For 7 crystals of four elements we calculated the longitudinal speed of sound, transverse speed of sound and Poisson's ratio with PBE+D3(BJ) in VASP, and the table collects the results. The mean atomic mass is just the formula's atomic masses averaged, so it is not an output of the calculations.

| crystal | structure | mean atomic mass (u) | longitudinal speed of sound (km/s) | transverse speed of sound (km/s) | Poisson's ratio |
|---|---|---|---|---|---|
| AlB2PN2 | Cm | 17.9 | 7.895 | 4.605 | 0.242 |
| CaMgHN | I4_1md | 19.8 | 7.721 | 4.821 | 0.180 |
| YBiS2O | P4/nmm | 75.6 | 4.379 | 2.319 | 0.305 |
| Cs2NaGaF6 | Fm-3m | 47.3 | 3.728 | 2.038 | 0.287 |
| Cs2GaTlF6 | Fm-3m | 65.4 | 3.164 | 1.573 | 0.336 |
| SrHgPBr | Pmm2 | 99.8 | 2.707 | 1.505 | 0.276 |
| HgPb2TeS2 | P3m1 | 134.5 | 2.213 | 0.980 | 0.378 |

Of all the crystals here, HgPb2TeS2 has the highest Poisson's ratio, at 0.378, and CaMgHN has the lowest, at 0.180. If you sort by transverse speed of sound, the Poisson's ratio tends to drop as you go along. It is a tendency, not a strict rule. YBiS2O and SrHgPBr go against the trend. YBiS2O has the higher transverse speed of sound of the two (2.319 km/s versus 1.505 km/s), but its Poisson's ratio of 0.305 is higher than the 0.276 we get for SrHgPBr.